**Computed minimum direct gaps for crystals that contain magnesium**

For 8 crystals that contain magnesium, the minimum direct gaps given below were calculated at the G0W0@LDA level using ABINIT. The geometries were not optimised in these runs but taken from relaxations performed with PBE. The mean atomic mass column follows from the formulas and is not an outcome of the calculations.

```
crystal     structure  mean atomic mass (u)  minimum direct gap (eV)
CaMg2Sb2        P-3m1                  66.4                      1.9
BaMg2Sb2        P-3m1                  85.9                      2.0
MgS2             R-3m                  29.5                      2.3
MgZnO2          P-4m2                  30.4                      3.9
MgS       zinc blende                  28.2                      5.0
MgO         rock salt                  20.2                      7.2
MgZnF4           Cmmm                  27.6                      9.0
MgF2           rutile                  20.8                     11.5
```

Of all entries, the minimum direct gap is largest for MgF2, at 11.5 eV, and smallest for CaMg2Sb2, at 1.9 eV. Minimum direct gap and mean atomic mass broadly run against each other in this set, with a larger minimum direct gap usually matched by a lower mean atomic mass. The tendency does not hold for BaMg2Sb2 compared with CaMg2Sb2. Although the minimum direct gap of BaMg2Sb2 is larger, 2.0 eV as opposed to 1.9 eV, its mean atomic mass of 85.9 u is higher than the 66.4 u of CaMg2Sb2.